## Calculated band gaps for crystals of space group I-4 that contain oxygen

The band gaps of 15 crystals of space group I-4 that contain oxygen, calculated at the HSE06@PBE level with GPAW 26.7.0, are listed in the table. The crystal structures had been relaxed beforehand with PBE. Mean atomic masses were obtained from the formulae rather than from the calculations.

| crystal | band gap (eV) | mean atomic mass (u) |
|---|---|---|
| InAgMo2O8 | 2.577 | 45.22 |
| InAgW2O8 | 2.620 | 59.86 |
| Mg4NbInO8 | 4.237 | 30.92 |
| CaMgWMoO8 | 4.932 | 39.35 |
| Ca2WMoO8 | 5.436 | 40.66 |
| BaSrZrHfO6 | 5.460 | 59.07 |
| Ca2WSeO8 | 5.664 | 39.25 |
| Ba2WMoO8 | 5.965 | 56.87 |
| Zr2SiGeO8 | 6.029 | 34.26 |
| ZrHfSiGeO8 | 6.123 | 41.54 |
| ZrHfSi2O8 | 6.391 | 37.82 |
| LiGeBO4 | 6.423 | 22.05 |
| GaPO4 | 6.545 | 27.45 |
| AlPO4 | 7.462 | 20.33 |
| BPO4 | 9.261 | 17.63 |

A higher mean atomic mass is generally accompanied by a smaller band gap, although the trend is not strict. An exception is provided by ZrHfSiGeO8 and Mg4NbInO8: ZrHfSiGeO8 has the higher mean atomic mass (41.54 u against 30.92 u), yet its band gap is larger (6.123 eV against 4.237 eV).

Another deviation is observed for Ba2WMoO8 relative to CaMgWMoO8. The mean atomic mass of Ba2WMoO8 is higher, at 56.87 u compared with 39.35 u, whereas its band gap is larger, at 5.965 eV compared with 4.932 eV. The mean band gap is 3.145 eV for the 3 members that contain indium and 6.308 eV for the remainder of the set.